Table of elastic constant C44, elastic constant C33 and elastic constant C13 for a set of crystals of three elements

This table brings together the elastic constant C44, elastic constant C33 and elastic constant C13 of 7 crystals of three elements. The numbers come from calculations with PBE+D3(BJ) in Quantum ESPRESSO.

| crystal | C44 (GPa) | C33 (GPa) | C13 (GPa) |
|---|---|---|---|
| SnPbCl6 (R3) | 5.82 | 17.04 | 6.12 |
| Ca2BrCl3 (P3m1) | 5.63 | 18.58 | 8.53 |
| GaBP2 (R3m) | 73.33 | 284.35 | 47.54 |
| Ga2AsP (P-4m2) | 60.44 | 120.44 | 54.53 |
| Al2SeS (R3m) | 9.07 | 36.26 | 9.51 |
| Mg2IBr3 (P3m1) | 5.34 | 22.18 | 6.69 |
| Al2TeSe (R3m) | 9.76 | 33.36 | 9.48 |

The highest elastic constant C33 belongs to GaBP2 and the lowest elastic constant C33 to SnPbCl6, with 284.35 GPa and 17.04 GPa respectively. Sorting the table by elastic constant C33 shows that the elastic constant C13 mostly increases along with it, in the sense that a higher elastic constant C33 tends to go with a higher elastic constant C13. An exception to this trend shows up with GaBP2 and Ga2AsP. Although GaBP2 has the higher elastic constant C33 of the two (284.35 GPa against 120.44 GPa), its elastic constant C13 is lower, at 47.54 GPa against 54.53 GPa.